## The electron affinity and ionisation energy of sheets that contain bismuth

For 15 sheets that contain bismuth, the electron affinity and ionisation energy were calculated with HSE06@PBE in GPAW, and the results are collected in the following table. Relaxation of the crystal structures had been carried out with PBE before the present calculations were made.

```
crystal	electron affinity (eV)	ionisation energy (eV)
BiSb3Se6	4.817	5.871
BaBiS2F	4.368	5.793
SrBi2O4	1.770	5.848
YBiI6	3.279	7.141
BiSbSe3	4.883	5.931
InBiSe3	4.948	6.043
LaBiI6	2.959	7.264
Bi2S2O	4.099	5.397
InBiS3	4.548	7.064
BiSbTe3	4.266	5.439
Bi2Te2O	4.413	5.437
BiAsTeSe2	4.778	5.905
CaBiS2F	4.016	5.404
Bi5SbSe9	4.897	6.160
Bi4Se3S3	4.328	6.192
```

Among the crystals listed, InBiSe3 has the largest electron affinity, at 4.948 eV, whereas the smallest electron affinity, 1.770 eV, belongs to SrBi2O4. The electron affinity and the ionisation energy do not appear to be related in any clear way for the crystals listed here.